Computed density of states near the Fermi level and change in volume per atom across point defects in crystals that contain zinc

For 6 point defects in crystals that contain zinc I computed the density of states near the Fermi level and change in volume per atom with r2SCAN in VASP 6.6.1, and the results are collected in the table below.

| crystal | crystal structure | defect | DOS within 0.4 eV of the Fermi level (states/eV per atom) | change in volume (%) |
|---|---|---|---|---|
| ZnGeH6 | R-3 | Li-doped, cell of 32 atoms | 0.11 | -9.55 |
| LiZnSb | P4/nmm | 25% Ge, +0.5% biaxial strain in the (100) plane | 0.19 | -3.63 |
| MgZn2 | P6_3/mmc | 8.33% Li | 0.23 | -0.53 |
| LiZn3 | P6_3/mmc | 16.7% Ag | 0.26 | 3.51 |
| ZnCuO2 | P3m1 | 11.1% Ga | 0.66 | 0.40 |
| HfZn2 | cubic Laves | Zr-doped, cell of 24 atoms | 0.88 | 0.36 |

LiZn3 with 16.7% Ag has the largest change in volume per atom in the table at 3.51 %, while Li-doped ZnGeH6 has the smallest at -9.55 %. On the whole, a higher density of states near the Fermi level goes along with a larger change in volume per atom in this set. The trend breaks for Zr-doped HfZn2 relative to LiZn3 with 16.7% Ag, where a higher density of states near the Fermi level (0.88 states/eV per atom rather than 0.26 states/eV per atom) comes with a change in volume per atom that is smaller, namely 0.36 % rather than 3.51 %.